## Computed values for crystals that contain oxygen: band gaps

The band gaps in the following table were computed in FLEUR MaX-R8.1 with PBE, for 11 crystals that contain oxygen. The structures used here were not relaxed with the same method. They had been relaxed with PBEsol first. The mean atomic mass comes straight from the formula. It is not an output of the calculations.

```
crystal           structure  band gap (eV)  mean atomic mass (u)
Ho2TeO2               P-3m1           0.00                  97.9
ZrSn2O                 Cmmm           0.00                  86.2
TiBiO3     cubic perovskite           0.00                  61.0
LiSbSeO                 R3m           1.32                  55.9
CdFeSO                  R3m           0.00                  54.1
ZrGeO4                   Pc           3.63                  38.0
Nb2O5                  P2/m           1.73                  38.0
HfTi2SiO8              Pmmm           1.38                  35.9
ZrSiGe2O8              Cmmm           2.22                  32.7
Mg2TiSnO6            P4/mmm           1.07                  31.1
TiO2                 P2_1/c           2.24                  26.6
```

A rough rule holds in this set. A higher mean atomic mass tends to come with a smaller band gap. Treat it as a tendency only. Here is a case that breaks the rule. ZrGeO4 has a mean atomic mass of 38.0 u, Mg2TiSnO6 one of 31.1 u. So the mean atomic mass is higher for ZrGeO4. Its band gap is 3.63 eV, though, and that is larger than 1.07 eV for Mg2TiSnO6.